Table of density and mean nearest-neighbour distance for crystals that contain hafnium

The following 16 crystals that contain hafnium are shown with density and mean nearest-neighbour distance. The calculations used PET-OMat-S and were run in UPET 0.3.1. The mean atomic mass is not a calculated result. It follows from the formula.

\begin{tabular}{lrrrr}
\hline
crystal & structure & density (g/cm³) & mean nearest-neighbour distance (Å) & mean atomic mass (u) \\
\hline
K2MgHfO4 & C2/m & 5.1 & 2.2656 & 43 \\
Hf3SnS8 & P-4m2 & 5.9 & 2.5112 & 76 \\
ZrHfO4 & Cm & 6.2 & 2.0075 & 56 \\
Ba3Hf3Al2C2 & P-4m2 & 6.7 & 2.6273 & 103 \\
ZrHfGeSnO8 & Pm & 6.8 & 2.0180 & 49 \\
HfAl2 & P6\_3/mmc & 7.4 & 2.7520 & 77 \\
BaSr2Hf3O9 & P-3m1 & 7.6 & 2.2416 & 66 \\
Zr6HfTiN8 & P2/m & 7.8 & 2.2573 & 55 \\
Hf2P2S & P-3m1 & 8.0 & 2.5908 & 90 \\
Hf3GeO8 & Immm & 8.5 & 1.9965 & 61 \\
Hf3Co4Ni2Si6 & F222 & 8.7 & 2.3662 & 70 \\
Hf2WGeO8 & Pmm2 & 9.4 & 2.0343 & 62 \\
HfTi & Cmmm & 9.5 & 2.9381 & 113 \\
HfAg5Sn2 & Pmm2 & 10.0 & 2.9783 & 119 \\
ZrHf5Ni3Pt3Ge6 & Pmm2 & 11.0 & 2.5938 & 121 \\
ZrHfRu2 & Heusler & 11.3 & 2.8207 & 118 \\
\hline
\end{tabular}

The mean nearest-neighbour distance is largest for HfAg5Sn2 (2.9783 Å) and smallest for Hf3GeO8 (1.9965 Å). Most pairs of crystals follow one pattern. The one with the higher mean atomic mass also has the larger mean nearest-neighbour distance. An exception is Hf3GeO8. It has a higher mean atomic mass than K2MgHfO4 (61 u and 43 u), yet a smaller mean nearest-neighbour distance (1.9965 Å and 2.2656 Å).